Effective electron mass, mean nearest-neighbour distance and band gap of crystals that contain hafnium

Calculated effective electron mass, mean nearest-neighbour distance and band gap are tabulated for 12 crystals that contain hafnium. Calculations were done with GFN1-xTB in tblite 0.8.0.

| crystal | structure | electron mass (mₑ) | mean nearest-neighbour distance (Å) | band gap (eV) |
|---|---|---|---|---|
| HfSi7C8 | P3m1 | 4.965 | 1.9491 | 1.10 |
| HfSi3C4 | Amm2 | 0.625 | 1.9531 | 1.24 |
| HfSi4GeC6 | P3m1 | 3.848 | 1.9482 | 1.25 |
| HfSi4PbN8 | Pm | 1.745 | 1.7905 | 1.28 |
| HfSi5C6 | Pm | 0.665 | 1.9372 | 1.34 |
| HfSi2N4 | R3m | 2.782 | 1.8963 | 1.41 |
| HfSi4PbN8 | R3m | 0.481 | 1.9103 | 1.56 |
| HfSi4PbN8 | P1 | 1.157 | 1.7941 | 1.64 |
| HfSi4GeN8 | F-43m | 0.410 | 1.9327 | 1.76 |
| HfSi4GeN8 | R3m | 1.317 | 1.8910 | 1.84 |
| HfSi5N8 | I-4 | 4.352 | 1.7758 | 2.04 |
| HfSi4GeN8 | I-4 | 1.197 | 1.7803 | 2.21 |

HfSi3C4 has the largest mean nearest-neighbour distance in the table, at 1.9531 Å. HfSi5N8 has the smallest, at 1.7758 Å. A tendency is seen: as the mean nearest-neighbour distance rises, the band gap mostly falls. The trend is not followed by HfSi4GeN8 (F-43m) and HfSi4PbN8 (Pm). The mean nearest-neighbour distance of HfSi4GeN8 (F-43m) is larger (1.9327 Å, against 1.7905 Å for HfSi4PbN8 (Pm)), while the band gap of HfSi4GeN8 (F-43m), at 1.76 eV, is larger than the 1.28 eV of HfSi4PbN8 (Pm).